**Crystals that contain antimony: elastic constant C33 and formation energy**

For 18 crystals that contain antimony, we calculated the elastic constant C33 and formation energy. The calculations used PET-MAD-S 1.6 and were carried out in UPET 0.3.1.

| crystal | structure | C33 (GPa) | formation energy (eV/atom) |
|---|---|---|---|
| GaB6Sb2As5 | R3m | 268.4 | 0.068 |
| AlGaIn2Sb4 | P3m1 | 95.8 | −0.214 |
| BaCd2Sb2 | P-3m1 | 63.6 | −0.705 |
| Al3SbP2 | P3m1 | 141.8 | −0.498 |
| In3SbP2 | P3m1 | 106.8 | −0.278 |
| AlGaSbAs | R3m | 121.4 | −0.376 |
| Ga3SbAsN | P3m1 | 156.1 | −0.048 |
| AlGa2Sb3 | P3m1 | 97.6 | −0.244 |
| LiBeSb | P6_3/mmc | 45.0 | −0.264 |
| AlIn2SbAs2 | I-4m2 | 80.8 | −0.364 |
| ScAl2BSb4 | P3m1 | 131.3 | −0.013 |
| Ca2Y2Sb2C | P-6m2 | 97.8 | −0.635 |
| WSbAs3 | R-3c | 72.4 | 0.328 |
| Al2Ga3Sb3As2 | R3m | 119.5 | −0.352 |
| Ca3Ag3SbP2 | P-6 | 111.9 | −0.824 |
| Al6SbAs3N2 | P3m1 | 181.8 | −0.429 |
| Sr2Ag2SbAs | P-6m2 | 61.6 | −0.888 |
| MgCuSb | P6_3/mmc | 65.0 | −0.145 |

In this table, the elastic constant C33 and the formation energy show no clear relation. GaB6Sb2As5 has the highest elastic constant C33 in the table. The lowest belongs to LiBeSb.